Below are gap between filled and empty levels, outward shift of the neighbours and maximum atomic spin moment of 6 point defects in crystals that contain selenium, all computed with rev-vdW-DF2 using VASP 6.6.1.

```
crystal,crystal structure,defect,gap between filled and empty levels (eV),mean outward shift of neighbours (Å),max. spin moment of an atom (μB)
AlPSe4,I222,"Se-on-P antisite, cell of 36 atoms",0.047,0.228,0.1
SnSeS,P3m1,"Se vacancy (site 1 of 2), cell of 23 atoms",0.000,0.023,0.0
W2SeS3,P3m1,"W-on-Se antisite, cell of 24 atoms",0.000,-0.061,1.2
BiSbTe2Se,R3m,"Sb vacancy (site 1 of 2), cell of 29 atoms",0.000,-0.065,0.1
Mo2TeSe2S,P3m1,"Mo-on-Se antisite (site 2 of 2), cell of 24 atoms",0.000,-0.086,1.5
WMoTe3Se,P3m1,"W-on-Te antisite (site 2 of 3), cell of 24 atoms",0.000,-0.178,0.0
```

Where the gap between filled and empty levels is larger, the outward shift of the neighbours is usually larger too.